Using r2SCAN0 in VASP 6.6.1, we calculated the band gaps of 9 crystals of three elements, and the results are collected in the table below. Each structure had first been relaxed with PBEsol, a separate method from that used for the calculations themselves. The figure for mean atomic mass is no product of the calculations: the formula fixes it.

| crystal | structure | band gap (eV) | mean atomic mass (u) |
|---|---|---|---|
| ScAl3O6 | R3 | 8.383 | 22.2 |
| ScAlO3 | R32 | 7.563 | 24.0 |
| ZrTiO4 | F-43m | 6.791 | 33.8 |
| SrTiO3 | cubic perovskite | 4.422 | 36.7 |
| AlInP2 | P-4m2 | 3.132 | 50.9 |
| Si3Bi4O12 | I-43d | 6.344 | 58.5 |
| Mg2AsI | P3m1 | 3.425 | 62.6 |
| Ta2Cd2O7 | Fd-3m | 4.719 | 63.5 |
| InAlSb2 | P-4m2 | 2.194 | 96.3 |

The mean atomic mass and the band gap pull in opposite directions for most of these crystals, a higher mean atomic mass generally coming with a smaller band gap. The trend is not without exceptions. The mean atomic mass of Ta2Cd2O7 is higher than that of AlInP2, 63.5 u compared with 50.9 u, but the band gap of Ta2Cd2O7 is larger: 4.719 eV against 3.132 eV. The band gap spans the range from 2.194 eV for InAlSb2 to 8.383 eV for ScAl3O6.